Crystals of space group P4/mmm: formation energy, mean nearest-neighbour distance and density of states near the Fermi level

Below are the formation energy, mean nearest-neighbour distance and density of states near the Fermi level of 15 crystals of space group P4/mmm. They were calculated, not measured. The method was TPSS, and the program was VASP. The mean atomic mass depends only on the formula. It is not an output of the calculations.

| crystal | mean atomic mass (u) | formation energy (eV/atom) | mean nearest-neighbour distance (Å) | DOS within 0.2 eV of the Fermi level (states/eV per atom) |
|---|---|---|---|---|
| Sr2TiNbO6 | 41 | -3.08 | 2.16 | 0.2 |
| NbAlC2 | 36 | -0.17 | 2.19 | 0.2 |
| ZrHfTi2N4 | 53 | -1.79 | 2.20 | 0.4 |
| ZrHfMo2N4 | 65 | -0.99 | 2.21 | 0.6 |
| Li5TiAs2N | 27 | -0.75 | 2.21 | 0.1 |
| Li5HfAs2N | 42 | -0.80 | 2.25 | 0.1 |
| BaTaPO2 | 76 | -1.98 | 2.34 | 0.2 |
| BaTaAsO2 | 85 | -1.85 | 2.37 | 0.2 |
| ZrHfB2 | 73 | -0.43 | 2.43 | 0.6 |
| CoIrSi2 | 77 | -0.43 | 2.44 | 0.7 |
| TaNbP2 | 84 | -0.51 | 2.53 | 0.7 |
| Mn2CoPd | 69 | -0.11 | 2.54 | 0.5 |
| NbRu3Si2 | 75 | -0.59 | 2.54 | 0.5 |
| Ti2TaMo3 | 94 | -0.07 | 2.74 | 1.5 |
| TaNb2Mo3 | 109 | -0.15 | 2.78 | 0.6 |

Where the mean nearest-neighbour distance is larger, the formation energy is mostly higher too. An exception appears with BaTaAsO2 and NbAlC2. With 2.37 Å, BaTaAsO2 has the larger mean nearest-neighbour distance, while NbAlC2 has 2.19 Å. The formation energy of BaTaAsO2, -1.85 eV/atom, is lower than the -0.17 eV/atom of NbAlC2. No crystal in the table exceeds the formation energy of Ti2TaMo3, which is -0.07 eV/atom. None falls below that of Sr2TiNbO6, which is -3.08 eV/atom. NbAlC2 and ZrHfTi2N4 are close in mean nearest-neighbour distance, with 2.19 Å and 2.20 Å. They are far apart in formation energy, with -0.17 eV/atom and -1.79 eV/atom.